## Table of elastic constant C44, band gap and Poisson's ratio for crystals that contain silicon

The values in the table are computed ones: the elastic constant C44, band gap and Poisson's ratio of 9 crystals that contain silicon, from r2SCAN runs in GPAW 26.7.0.

| crystal | C44 (GPa) | band gap (eV) | Poisson's ratio |
|---|---|---|---|
| SiC (zinc blende) | 258.4 | 1.75 | 0.1563 |
| NbSi2 (I4/mmm) | 188.9 | 0.00 | 0.1889 |
| MoSi2 (P6_222) | 154.4 | 0.16 | 0.2023 |
| SiGe (zinc blende) | 75.9 | 0.78 | 0.2030 |
| LiIr2Si (Heusler) | 121.5 | 0.00 | 0.2676 |
| Li2ZnSiS4 (I-4) | 36.4 | 3.80 | 0.2911 |
| MgSiP2 (I-42d) | 56.1 | 1.63 | 0.2946 |
| TaSi (rock salt) | 43.1 | 0.00 | 0.2961 |
| ZnCu2SiS4 (I-4) | 51.9 | 2.03 | 0.3074 |

- If you compare two crystals from the table, the one with the higher Poisson's ratio usually has the lower elastic constant C44.
- The tendency does not hold for ZnCu2SiS4 and Li2ZnSiS4. The Poisson's ratio of ZnCu2SiS4 is higher, 0.3074 compared with 0.2911, but its elastic constant C44, 51.9 GPa, is higher than that of Li2ZnSiS4, 36.4 GPa.
- Among these crystals, SiC has the lowest Poisson's ratio, 0.1563, while ZnCu2SiS4 has the highest Poisson's ratio, 0.3074.